A table of longitudinal speed of sound, formation energy and Young's modulus for crystals of space group Pmm2

The values in the following table, the longitudinal speed of sound, formation energy and Young's modulus of 11 crystals of space group Pmm2, were obtained from PBEsol calculations in VASP.

```
crystal        longitudinal speed of sound (km/s)  formation energy (eV/atom)  Young's modulus (GPa)
AlNi2Cu                                       6.0                     -0.2748                 188.38
TiMoN2                                        9.5                     -1.2934                 598.35
Al6Sb3As2P                                    5.3                     -0.2580                  86.58
Zn3CdTe3Se                                    3.7                     -0.4411                  56.94
AlGa5As4P2                                    5.4                     -0.3537                 113.69
NiCu2Pt                                       4.8                     -0.0523                 196.09
Al4As3N                                       6.2                     -0.5081                 115.04
MnCoB4                                        9.4                     -0.3123                 415.40
In3BAs2P2                                     4.5                     -0.0020                  72.09
NiPtSiGe                                      4.8                     -0.4108                 158.17
AlGaIn2Bi2As2                                 3.5                     -0.0455                  57.41
```

Of the crystals in the table, TiMoN2 has the highest Young's modulus, at 598.35 GPa, while Zn3CdTe3Se has the lowest, at 56.94 GPa. The longitudinal speed of sound and the Young's modulus largely go together: a higher longitudinal speed of sound usually comes with a higher Young's modulus. Not every pair fits, however. Compared with NiCu2Pt, Al4As3N has the higher longitudinal speed of sound, 6.2 km/s against 4.8 km/s, and still its Young's modulus of 115.04 GPa is lower than the 196.09 GPa of NiCu2Pt. The comparison of AlGa5As4P2 and NiPtSiGe gives one more exception, because AlGa5As4P2 has the higher longitudinal speed of sound (5.4 km/s against 4.8 km/s) and still a Young's modulus that is lower, namely 113.69 GPa for AlGa5As4P2 compared with 158.17 GPa for NiPtSiGe. Averaged over the 5 crystals that contain arsenic, the Young's modulus comes to 88.96 GPa. For the remaining crystals the mean is 268.89 GPa.